Table of volume per atom, Debye temperature, Young's modulus and density for a set of crystals of space group P-4m2

The table below lists the volume per atom, Debye temperature, Young's modulus and density of 8 crystals of space group P-4m2, as calculated with PBEsol in the unnamed plane-wave code.

| crystal | volume per atom (Å³) | elastic Debye temperature (K) | Young's modulus (GPa) | density (g/cm³) |
|---|---|---|---|---|
| Sc3AgAs2Se2 | 27.0 | 138.03 | 18.2 | 4.2 |
| Ga2SbAs | 25.5 | 285.68 | 88.5 | 5.5 |
| Ge3C | 16.8 | 435.21 | 160.2 | 5.7 |
| VWC2 | 11.9 | 373.09 | 160.7 | 9.0 |
| Ti2Al2Cu2PdPt | 14.1 | 321.99 | 125.8 | 8.5 |
| In2AsN | 21.0 | 264.66 | 80.6 | 6.3 |
| ZnGeP2 | 19.7 | 424.32 | 126.6 | 4.2 |
| GaInAsP | 23.9 | 309.35 | 92.8 | 5.0 |

Where the Debye temperature is higher, the Young's modulus is usually higher too. The comparison of Ge3C with VWC2 runs against this tendency. Although the Debye temperature of Ge3C is higher, at 435.21 K compared with 373.09 K, its Young's modulus of 160.2 GPa is lower than the 160.7 GPa of VWC2.